### Computed mean nearest-neighbour distance, shear modulus, bulk modulus and band gap across crystals of three elements

Here we look at 10 crystals of three elements. Their mean nearest-neighbour distance, shear modulus, bulk modulus and band gap were calculated in the unnamed plane-wave code with PBEsol+D3(BJ)-ATM, and the table below shows the results.

```
crystal          structure  mean nearest-neighbour distance (Å)  shear modulus (GPa)  bulk modulus (GPa)  band gap (eV)
YAlO3     cubic perovskite                               1.9799               153.89               221.6           2.83
YAlO3                 Imma                               1.9440               105.59               207.4           4.36
ZrGeO4               I-4m2                               1.9239                54.61               184.9           3.15
Al3AsP2               P3m1                               2.3645                43.56                85.9           1.18
CaMg2Sb2             P-3m1                               2.8804                30.06                46.8           0.62
NaMgP               P4/nmm                               2.6547                26.18                43.4           1.83
CaMg2Bi2             P-3m1                               2.9487                26.16                42.2           0.59
NaMgAs              P4/nmm                               2.7353                23.60                39.1           1.19
Zn3HgTe4             P-43m                               2.6281                20.80                53.0           0.78
HgZnTe2              P-4m2                               2.6545                17.90                50.9           0.18
```

On the whole, the mean nearest-neighbour distance falls as the bulk modulus rises: where the bulk modulus is higher, the mean nearest-neighbour distance is usually smaller. You can see an exception in YAlO3 (cubic perovskite) and ZrGeO4: YAlO3 (cubic perovskite) has the higher bulk modulus of the two, 221.6 GPa compared with 184.9 GPa, and still its mean nearest-neighbour distance (1.9799 Å) is larger than that of ZrGeO4 (1.9239 Å). If we split the table into the 3 crystals that contain oxygen and the remaining ones, the mean bulk modulus is 204.6 GPa for the first group and 51.6 GPa for the second.

With PBEsol+D3(BJ)-ATM, calculated band gaps usually come out smaller than the measured values.